### Volume per atom and formation energy of crystals that contain zirconium

Table 1 lists the volume per atom and formation energy of 10 crystals that contain zirconium, calculated at the PBEsol level with Quantum ESPRESSO 7.5.

| crystal | volume per atom (Å³) | formation energy (eV/atom) |
|---|---|---|
| ZrTe (NiAs type) | 23.3 | −0.9347 |
| ZrHfNi2Si4 (Pm) | 13.9 | −0.6866 |
| ZrC (rock salt) | 12.7 | −0.9373 |
| Zr5CN4 (R-3m) | 12.0 | −1.7780 |
| ZrTi2VGe4 (Pmmm) | 15.9 | −0.4527 |
| ZrGe (NiAs type) | 20.8 | −0.6168 |
| Zr2Hf2TiN5 (R-3m) | 11.2 | −1.9472 |
| ZrTi2WO8 (Pmmm) | 11.2 | −2.8199 |
| ZrPt4MoSi6 (Pm) | 15.2 | −0.7157 |
| ZrHf3Ga2 (Fmm2) | 19.3 | −0.4567 |

A higher formation energy is, for most entries, accompanied by a larger volume per atom. For ZrTi2VGe4 and ZrTe, the trend does not hold: the formation energy is −0.4527 eV/atom for ZrTi2VGe4 and −0.9347 eV/atom for ZrTe, whereas the volume per atom is 15.9 Å³ and 23.3 Å³, respectively, so the volume per atom of ZrTi2VGe4 is smaller.